For 11 crystals that contain iridium we have calculated the mean nearest-neighbour distance and density with PET-MAD-S 1.6, and the runs were done in UPET. The results are tabulated below.

```
crystal     structure  mean nearest-neighbour distance (Å)  density (g/cm³)
PtIr4            I4/m                                 2.71            22.19
Ir5Ru            C2/m                                 2.70            20.78
NbIr6Mo         P-6m2                                 2.72            18.99
AlPt2Ir2As       P4mm                                 2.39            15.58
PtIrMo6         P-4m2                                 2.55            12.98
Cr3Ir           Pm-3n                                 2.38            11.75
IrO2         I4_1/amd                                 1.98            10.27
Ti3Ir           Pm-3n                                 2.58             8.91
TiIrSi2        Pmn2_1                                 2.50             8.73
Ir2WMoO10          Cm                                 1.88             7.54
IrCS4          P2_1/c                                 1.89             5.09
```

On the whole, crystals with a higher density also have a larger mean nearest-neighbour distance. The tendency is not without exceptions. AlPt2Ir2As goes against this: its density is higher than that of Ti3Ir (15.58 g/cm³ against 8.91 g/cm³), yet its mean nearest-neighbour distance is smaller (2.39 Å against 2.58 Å). Of the crystals listed, NbIr6Mo has the largest mean nearest-neighbour distance, at 2.72 Å, whilst Ir2WMoO10 has the smallest, at 1.88 Å.